None of the numbers below were measured. The minimum direct gap and formation energy of these 8 crystals that contain lanthanum were calculated with PBEsol in GPAW 26.7.0. One property here is not a result of the calculations at all: the mean atomic mass follows from the formula alone.

\begin{tabular}{lrrr}
\hline
crystal & minimum direct gap (eV) & formation energy (eV/atom) & mean atomic mass (u) \\
\hline
RbLaHf2S6 (P4/mmm) & 0.7 & -1.650 & 77 \\
LaBiSe2O (P4/nmm) & 0.6 & -1.743 & 104 \\
LaVPb2O6 (Pmm2) & 1.3 & -2.073 & 70 \\
LaTaGe2O8 (I-4m2) & 3.0 & -2.325 & 49 \\
LaTa2TlO7 (P4/mmm) & 2.3 & -2.762 & 74 \\
La2WO6 (Ccce) & 3.1 & -3.049 & 62 \\
NaLaZr2O6 (I-42m) & 3.8 & -3.240 & 44 \\
La3ScO6 (P3m1) & 3.5 & -3.393 & 56 \\
\hline
\end{tabular}

RbLaHf2S6 has the highest formation energy in the table, at -1.650 eV/atom, and La3ScO6 the lowest, at -3.393 eV/atom. The formation energy generally moves against the minimum direct gap. Crystals with a larger minimum direct gap mostly show a lower formation energy, even if not all of them do. Compare RbLaHf2S6 with LaBiSe2O. RbLaHf2S6 has a larger minimum direct gap, 0.7 eV against 0.6 eV, and still its formation energy, at -1.650 eV/atom, is higher than that of LaBiSe2O, at -1.743 eV/atom.